We compute the ionisation energy and band gap of 11 films with (001) faces with r2SCAN+D3(BJ), using the unnamed plane-wave code, and collect the results in the table.

| crystal | crystal structure | film | ionisation energy (eV) | band gap (eV) |
|---|---|---|---|---|
| ScN(001) | rock salt | 6.8 Å | 3.603 | 0.5 |
| Li9Bi2Sb(001) | Immm | 14.0 Å | 3.985 | 1.2 |
| Ca2PN3(001) | Cmce | 11.2 Å | 4.257 | 3.0 |
| Na2Be2O3(001) | P2_1/c | 12.3 Å | 4.907 | 3.7 |
| BaTiS4(001) | C2/c | 13.9 Å | 5.407 | 1.5 |
| Ag2CO3(001) | P2_1/m | 4.9 Å | 5.913 | 1.8 |
| LaSbO4(001) | Pbcn | 7.7 Å | 6.509 | 2.8 |
| Ag2SeO4(001) | Fddd | 9.4 Å | 6.582 | 1.3 |
| SiO2(001) | rutile | 8.0 Å | 7.087 | 3.5 |
| HfO2(001) | P2_1/c | 7.9 Å | 7.489 | 4.7 |
| CO2(001) | P4_12_12 | 12.7 Å | 9.433 | 6.3 |

The ionisation energy ranges from 3.603 eV for ScN(001) to 9.433 eV for CO2(001). Where the band gap is larger, the ionisation energy is usually higher too.

Ca2PN3(001) and Ag2SeO4(001) run against this tendency: Ca2PN3(001) has the larger band gap of the two (3.0 eV against 1.3 eV), yet its ionisation energy, 4.257 eV, is lower than that of Ag2SeO4(001), 6.582 eV. Na2Be2O3(001) and LaSbO4(001) likewise break the pattern. Na2Be2O3(001) shows the larger band gap, 3.7 eV compared with 2.8 eV, but its ionisation energy is lower, at 4.907 eV compared with 6.509 eV for LaSbO4(001). For the 7 crystals that contain oxygen, the mean ionisation energy is 6.846 eV, while the remaining crystals average 4.313 eV.